Computed volume per atom and density for crystals with the hcp structure

Calculations with PBE+SOC, performed in VASP 6.6.1, provide the volume per atom and density of the 17 crystals with the hcp structure shown below.

\begin{tabular}{lrr}
\hline
crystal & volume per atom (Å³) & density (g/cm³) \\
\hline
La & 37.5 & 6.16 \\
Ni & 10.9 & 8.92 \\
Te & 31.8 & 6.67 \\
Y & 32.8 & 4.50 \\
Ba & 63.7 & 3.58 \\
Ru & 13.8 & 12.19 \\
Ge & 19.3 & 6.26 \\
Rh & 14.1 & 12.09 \\
Au & 17.8 & 18.35 \\
Pb & 32.2 & 10.68 \\
As & 19.2 & 6.46 \\
Hf & 22.4 & 13.24 \\
Re & 15.0 & 20.68 \\
Pd & 15.4 & 11.48 \\
Rb & 91.2 & 1.56 \\
In & 27.7 & 6.89 \\
Os & 14.3 & 22.11 \\
\hline
\end{tabular}

As a rule, though with some exceptions, the density is lower for crystals whose volume per atom is larger. The tendency does not hold for Au and Ni: Au has the larger volume per atom of the two, 17.8 Å³ against 10.9 Å³, but its density, 18.35 g/cm³, is higher than that of Ni, 8.92 g/cm³. The higher density of Au compared with Ni comes entirely from atomic mass. Its atoms average 197 u, those of Ni 59 u, and this more than makes up for the larger volume per atom of Au. A similar volume per atom, 14.1 Å³ for Rh and 14.3 Å³ for Os, does not imply a similar density here, since the values are 12.09 g/cm³ and 22.11 g/cm³.